### Computed mean nearest-neighbour distance and bulk modulus of selected crystals that contain indium

For 13 crystals that contain indium, the mean nearest-neighbour distance and bulk modulus were computed with PBEsol, using VASP. The results are given in the table.

| crystal | structure | mean nearest-neighbour distance (Å) | bulk modulus (GPa) |
|---|---|---|---|
| Sc2AlIn3N6 | P31m | 2.0195 | 149.1 |
| Mg4GaInAg2S8 | Amm2 | 2.3993 | 61.7 |
| InAuPdSb | P3m1 | 2.7452 | 108.3 |
| Mg2InAgSe4 | I-42m | 2.5803 | 50.3 |
| HfIn3N4 | Pm-3m | 2.3275 | 182.0 |
| GaIn3N4 | Cm | 2.0491 | 143.8 |
| Sc6InSnC2 | Fm-3m | 2.4330 | 107.5 |
| AlIn3Sb2As2 | C2 | 2.5900 | 51.2 |
| AlGaIn2Sb4 | Amm2 | 2.7097 | 46.3 |
| Al2Ga2InP5 | I-4m2 | 2.3834 | 81.6 |
| GaIn2Te2Se | P3m1 | 2.9348 | 50.3 |
| YScGaInN4 | P2/m | 2.2113 | 173.7 |
| Lu2GaInO6 | R3 | 2.0592 | 170.2 |

- Crystals with a higher bulk modulus mostly have a smaller mean nearest-neighbour distance, though this is a tendency and not a strict rule.
- Compare InAuPdSb with Mg4GaInAg2S8. Although InAuPdSb has the higher bulk modulus (108.3 GPa versus 61.7 GPa), its mean nearest-neighbour distance of 2.7452 Å is larger than the 2.3993 Å of Mg4GaInAg2S8.
- HfIn3N4 and Sc2AlIn3N6 do not follow the tendency either. Although the bulk modulus of HfIn3N4 is higher (182.0 GPa versus 149.1 GPa), HfIn3N4 has a mean nearest-neighbour distance that is larger than that of Sc2AlIn3N6, 2.3275 Å versus 2.0195 Å.
- If we separate out the 4 crystals that contain nitrogen, their mean bulk modulus comes to 162.2 GPa, against 80.8 GPa for the rest.